Using GPAW with PBE, we computed the density and mean nearest-neighbour distance of 18 crystals of two elements. The results are listed in the table.

```
crystal,density (g/cm³),mean nearest-neighbour distance (Å)
AlPb (R-3m),7.6,3.2635
KSb2 (C2/m),4.0,3.1305
InSb (NiAs type),6.8,3.0769
InTe2 (P-3m1),6.6,3.0231
Li2Mg (I4/mmm),1.1,2.9323
Ta3Nb (Fm-3m),14.5,2.8715
CdTe (zinc blende),5.6,2.8558
Bi3P (Cm),8.6,2.8310
TiAl (P-3m1),3.7,2.7982
Ga4Ge3 (C2/m),5.8,2.7390
Sc2Se3 (R-3c),4.4,2.6929
TiNi (P4/mmm),6.5,2.6057
Ta5P6 (P6_3/mcm),9.7,2.5096
In2S3 (Imm2),3.9,2.4606
Pt4Ge3 (C2/m),13.4,2.4540
ZrO2 (Pca2_1),5.9,2.0704
V2C (CdI2 type),5.7,2.0299
LiH (rock salt),0.8,2.0129
```

I looked for a link between density and mean nearest-neighbour distance but found none that was clear in these data. For Ga4Ge3 and ZrO2, the density was nearly equal, 5.8 g/cm³ against 5.9 g/cm³, yet the mean nearest-neighbour distance differed clearly, 2.7390 Å against 2.0704 Å. The largest mean nearest-neighbour distance in the table was found for AlPb, at 3.2635 Å, while the smallest mean nearest-neighbour distance was that of LiH, at 2.0129 Å.